Calculated Fermi velocity, density of states near the Fermi level and volume per atom for crystals of two elements

Here are the Fermi velocity, density of states near the Fermi level and volume per atom I got for 15 crystals of two elements. All values were calculated in SIESTA with LDA.

```
crystal,mean Fermi velocity (×10⁵ m/s),DOS within 0.2 eV of the Fermi level (states/eV per atom),volume per atom (Å³)
SiSn (I-4m2),12.56,0.40,21.0
In2Pd (Immm),11.67,0.22,18.8
NiTe (NiAs type),4.86,0.60,17.5
CuS (P4_2/mmc),6.62,0.36,17.1
ZrCu (WC type),3.69,0.94,16.4
NiSi (zinc blende),8.74,0.46,16.1
Ag3Pd (P-6m2),8.99,0.34,15.6
TiAl2 (Immm),3.26,0.93,15.6
ZrRh3 (Cu3Au type),4.43,0.88,14.7
IrW (Pmma),6.09,0.59,14.5
SrN2 (I4/mmm),5.41,0.48,14.3
PtIr3 (P-6m2),4.33,1.32,14.2
IrRu (P4/nmm),6.62,0.86,13.5
NbB (Cmcm),6.02,0.23,11.1
CoNi2 (CdI2 type),3.15,1.15,10.0
```

There was a general tendency for a higher density of states near the Fermi level to go with a lower Fermi velocity. NiSi and NbB did not fit this. The density of states near the Fermi level of NiSi was higher (0.46 states/eV per atom against 0.23 states/eV per atom), but its Fermi velocity was higher, 8.74 ×10⁵ m/s against 6.02 ×10⁵ m/s.